In the table, calculated values of the band gaps are given for 15 crystals that contain tantalum. The calculations were performed with VASP at the mBJ level. The geometries used were obtained from a preceding relaxation with PBE. The mean atomic mass is not a result of the calculations but follows directly from the chemical formula.

| crystal | band gap (eV) | mean atomic mass (u) |
|---|---|---|
| Lu2TaNbO8 (P2) | 4.58 | 62.65 |
| Sr2TaGaO6 (I4/m) | 5.24 | 52.19 |
| Li2TaNbO6 (P4/mmm) | 2.38 | 38.37 |
| Na2TaNbO6 (P4/m) | 2.95 | 41.58 |
| TaNbAg2O6 (P4/m) | 1.54 | 58.56 |
| TaAlO4 (I4_1md) | 4.13 | 45.32 |
| TaSbO5 (Cmmm) | 2.13 | 54.67 |
| Cs4TaBiH12 (P-3m1) | 0.00 | 51.87 |
| TaSbO5 (I4mm) | 3.08 | 54.67 |
| Li2TaNbO6 (C2) | 4.72 | 38.37 |
| Li2TaNbO6 (P4/m) | 3.02 | 38.37 |
| LiTaGeO5 (Pnma) | 5.26 | 42.56 |
| TaNbP2 (C2) | 0.00 | 83.95 |
| Na2TaNbO6 (R-3) | 3.25 | 41.58 |
| MgTa2O6 (P4_2/mnm) | 4.13 | 53.58 |

For Sr2TaGaO6 and Cs4TaBiH12, the mean atomic mass is nearly identical (52.19 u and 51.87 u), but the band gap differs markedly (5.24 eV and 0.00 eV). No clear relation between the mean atomic mass and the band gap is apparent in this table.